### Crystals of space group P3m1: volume per atom and elastic constant C12

For each of 15 crystals of space group P3m1, the volume per atom and elastic constant C12 were calculated with PET-OMAD-S in UPET and entered in the table below.

```
crystal      volume per atom (Å³)  C12 (GPa)
Ga2BSb3                     24.68         36
Si5Sn3                      24.79         46
ReMo                        15.08        329
Al6Cu3Ir                    14.84         84
CaMg2BiP                    25.10         34
Al5GaSb2As4                 24.87         37
Ga2InBiP2                   25.36         42
Hf2TiC2N                    11.24        121
HfTaVN3                     10.13        187
Si3Ge2SnC2                  16.74         65
SrGaSiH                     18.03         36
Zn3CdO4                     12.78        106
SiGe7                       22.36         44
Al2InAs2P                   23.70         43
Si2SnPb                     28.15         39
```

The elastic constant C12 ranges from 34 GPa for CaMg2BiP to 329 GPa for ReMo. Sorting the table by elastic constant C12 shows the volume per atom decreasing for the most part.

The tendency fails for Si5Sn3 relative to SrGaSiH: the elastic constant C12 is higher for Si5Sn3 (46 GPa, as against 36 GPa), whereas the volume per atom is larger (24.79 Å³, as against 18.03 Å³). A further exception is Ga2InBiP2: its elastic constant C12 of 42 GPa is higher than the 36 GPa of Ga2BSb3, yet its volume per atom of 25.36 Å³ is larger than the 24.68 Å³ of Ga2BSb3.